Using VASP, PBE0 calculations were carried out for 12 crystals of space group Pmm2. The table holds their calculated band gaps. The geometries came from an earlier relaxation with PBE. The mean atomic mass in the table was not a calculated result but followed from the formula.

```
crystal       mean atomic mass (u)  band gap (eV)
CsBiTeSe                       137           1.03
Hf2PdPtSiGe                    127           1.63
BaPbPI                         126           1.26
Ti2PdPtSiGe                     83           1.85
La4Sb2BrClF4                    83           1.30
HfTiPb2O6                       74           4.39
Al2In2SbAsP2                    68           1.91
ZrTi2Pb3O9                      64           4.25
Ba3HfTi2O9                      55           4.34
Ba2ZrTiO6                       51           4.41
Ba2SrTi3O9                      43           4.04
ScAl2InN4                       34           3.02
```

Across the table, the band gap ranged from 1.03 eV for CsBiTeSe to 4.41 eV for Ba2ZrTiO6. Crystals with a higher mean atomic mass mostly had a smaller band gap.

HfTiPb2O6 (mean atomic mass 74 u, band gap 4.39 eV) and ScAl2InN4 (mean atomic mass 34 u, band gap 3.02 eV) did not fit: the crystal with the higher mean atomic mass had the larger band gap. Averaged over the 5 crystals that contain oxygen, the band gap was 4.29 eV, against 1.71 eV for the rest.